Electron affinity, ionisation energy and band gap in films with (010) faces that contain oxygen

For 6 films with (010) faces that contain oxygen, the electron affinity, ionisation energy and band gap given below were obtained from HSEsol calculations performed in the unnamed plane-wave code. Structural relaxation preceded the calculations and was carried out with PBEsol.

| crystal | crystal structure | film | electron affinity (eV) | ionisation energy (eV) | band gap (eV) |
|---|---|---|---|---|---|
| VTlO3(010) | Pbcm | 21.9 Å | 3.9 | 7.772 | 3.838 |
| BaSrZn2S2O2(010) | Amm2 | 3.9 Å | 2.0 | 5.851 | 3.868 |
| In2Ag3BiO6(010) | C2/m | 15.3 Å | 3.1 | 5.607 | 2.510 |
| ZrTiPb2O6(010) | Amm2 | 12.0 Å | 2.8 | 6.240 | 3.425 |
| HfTiO4(010) | Pc | 14.8 Å | 3.9 | 8.444 | 4.582 |
| NbAlO4(010) | Pnc2 | 4.6 Å | 4.5 | 10.005 | 5.538 |

The smallest electron affinity in the table is that of BaSrZn2S2O2(010) (2.0 eV), and the largest electron affinity is that of NbAlO4(010) (4.5 eV). Crystals with a higher ionisation energy tend to have a larger electron affinity. BaSrZn2S2O2(010) and In2Ag3BiO6(010) run counter to this trend. The ionisation energy is 5.851 eV for BaSrZn2S2O2(010) and 5.607 eV for In2Ag3BiO6(010), whereas the electron affinity is 2.0 eV and 3.1 eV, so that the electron affinity of BaSrZn2S2O2(010) is smaller despite its higher ionisation energy.